**Formation energy and elastic constant C44 of crystals that contain zinc**

Here are formation energy and elastic constant C44 of 10 crystals that contain zinc. Every number comes from a MACE-MPA-0 calculation in MACE 0.3.16.

| crystal | formation energy (eV/atom) | C44 (GPa) |
|---|---|---|
| HfZnO3 (R-3) | -2.7566 | 16.32 |
| Ta2Zn2O7 (Fd-3m) | -2.3252 | 61.71 |
| MgZn4O5 (R3m) | -1.8044 | 37.07 |
| Li2ZnSeO (P4/mmm) | -1.3475 | 50.20 |
| Mg2ZnHgS4 (I-42m) | -0.9415 | 30.56 |
| Zn5HgTe6 (P3m1) | -0.4351 | 16.66 |
| Eu2ZnAl3 (R-3m) | -0.3835 | 45.39 |
| ZnHgS2 (P-6m2) | -0.2641 | 16.89 |
| Mn2ZnAl (P4/mmm) | -0.1461 | 118.28 |
| SrHfZn2 (P4/mmm) | -0.0967 | 33.62 |

- Formation energy ranges from -2.7566 eV/atom for HfZnO3 to -0.0967 eV/atom for SrHfZn2.
- Formation energy and elastic constant C44 show no clear relation in this table.
- The 4 crystals that contain oxygen have a mean formation energy of -2.0584 eV/atom, the rest a mean of -0.3778 eV/atom.